The following 14 crystals that contain oxygen were calculated with MACE-MPA-0+D3(BJ). The program was MACE. The table shows their volume per atom and density. Calculations of this kind do not show whether all of these crystals can be made. Some of them exist only on paper.

```
crystal              structure  volume per atom (Å³)  density (g/cm³)
Mg2ZnO3                  P-3m1                  9.54            4.697
SrZrO3                    Imma                 14.17            5.318
Bi2S2O                  P4/nmm                 21.53            7.684
NaTaO3        cubic perovskite                 12.46            6.715
Ti2AlCuO6                   R3                  9.90            4.734
LaLuO3                    P3m1                 14.32            8.390
CuBiSeO                 P4/nmm                 17.06            8.941
Y3NbO7                    Cmmm                 13.66            5.212
KTi2BiO6                 I-42m                 11.73            6.226
Zn2Cd2GePbO8              Pmm2                 12.88            7.031
ZrHfTiPb3O9                 Pm                 13.99            8.568
Mg5Zn3O8                   R3m                  9.57            4.831
In2O3                     R-3c                 13.00            7.091
HfTeO4                    Cmmm                 13.47            7.603
```

The volume per atom and the density tend to rise together. Where the volume per atom is larger, the density is mostly higher too. Not every pair follows this. SrZrO3 has a volume per atom of 14.17 Å³, and In2O3 one of 13.00 Å³. The density of SrZrO3 is lower, however, at 5.318 g/cm³ compared with 7.091 g/cm³. Recall that density is mean atomic mass divided by volume per atom. When these are given in u and Å³, multiplication by 1.6605 yields g/cm³. The 3 crystals that contain zinc have a mean density of 5.520 g/cm³. For the others, the mean is 6.953 g/cm³.